### A table of computed density, shear modulus and elastic constant C13 for crystals that contain cadmium

This table gives computed density, shear modulus and elastic constant C13 for 9 crystals that contain cadmium. The calculations used PBE as implemented in Quantum ESPRESSO 7.5.

\begin{tabular}{lrrrr}
\hline
crystal & structure & density (g/cm³) & shear modulus (GPa) & C13 (GPa) \\
\hline
Sc2CdS4 & I-4 & 2.9 & 9 & 20 \\
CdTe & wurtzite & 5.5 & 13 & 23 \\
Cd6Te5Se & P31m & 5.5 & 13 & 24 \\
Cd3HgSeS3 & P3m1 & 5.4 & 16 & 35 \\
MgCdSeS & P3m1 & 3.9 & 16 & 33 \\
RbScCdN2 & P-4m2 & 4.1 & 17 & 10 \\
ZnCdHgS3 & P3m1 & 5.4 & 20 & 38 \\
CdSn2S3 & P-3m1 & 5.2 & 23 & 45 \\
CdAs2O6 & P-31m & 5.6 & 56 & 62 \\
\hline
\end{tabular}

A higher shear modulus usually goes with a higher elastic constant C13 in this set. RbScCdN2 and Cd6Te5Se form an exception. RbScCdN2 leads in shear modulus, with 17 GPa against 13 GPa. Its elastic constant C13 is lower nonetheless, with 10 GPa against 24 GPa. The shear modulus spans from 9 GPa for Sc2CdS4 to 56 GPa for CdAs2O6.